### Maximum atomic spin moment, defect formation energy and maximum gap near the Fermi level of point defects in crystals that contain boron

Listed are 9 point defects in crystals that contain boron with their maximum atomic spin moment, defect formation energy and maximum gap near the Fermi level, as calculated with PBEsol in GPAW.

```
crystal    crystal structure                                                                defect  max. spin moment of an atom (μB)  defect formation energy (eV)  max. gap near the Fermi level (eV)
AlB5N6                    R3                             B vacancy (site 1 of 3), cell of 47 atoms                             0.128                         7.892                               4.499
BN                    Cmc2_1  B vacancy, −3% biaxial strain in the (10-10) plane, cell of 31 atoms                             0.236                         5.634                               4.292
Sr2BBrN2                R-3m                                          Sr vacancy, cell of 23 atoms                             0.162                         6.615                               2.326
Mg2VBO6                   R3                                      F interstitial, cell of 41 atoms                             0.253                         0.418                               2.323
BAsO4                    I-4                                          As vacancy, cell of 29 atoms                             0.144                         8.203                               2.187
AlBN2                    R3m                             N vacancy (next to 1 B), cell of 27 atoms                             0.084                         4.224                               2.008
Al2B3N5                   C2                             N vacancy (site 1 of 3), cell of 29 atoms                             0.070                         5.269                               1.824
K3Na3B2S6                P-1                       B-on-S antisite (site 1 of 3), cell of 28 atoms                             0.075                         5.594                               0.657
B3SbAs2                 P3m1                            As vacancy (site 1 of 2), cell of 23 atoms                             0.124                         4.352                               0.576
```

- Of the crystals listed, the B vacancy in AlB5N6 has the largest maximum gap near the Fermi level (4.499 eV) and the As vacancy in B3SbAs2 the smallest maximum gap near the Fermi level (0.576 eV).
- Where the maximum gap near the Fermi level is larger, the maximum atomic spin moment is mostly larger as well.
- The B vacancy in AlB5N6 departs from this. Its maximum gap near the Fermi level is larger than that of the F interstitial in Mg2VBO6 (4.499 eV against 2.323 eV), yet its maximum atomic spin moment is smaller (0.128 μB against 0.253 μB).
- Averaged over the 5 crystals that contain nitrogen, the maximum gap near the Fermi level is 2.990 eV. For the rest it is 1.436 eV.
- Similar maximum gap near the Fermi level does not mean similar maximum atomic spin moment: the Sr vacancy in Sr2BBrN2 and the F interstitial in Mg2VBO6 have 2.326 eV and 2.323 eV, but 0.162 μB and 0.253 μB.

Energies are given for neutral defects, referenced to the pure elements as the source and sink of atoms.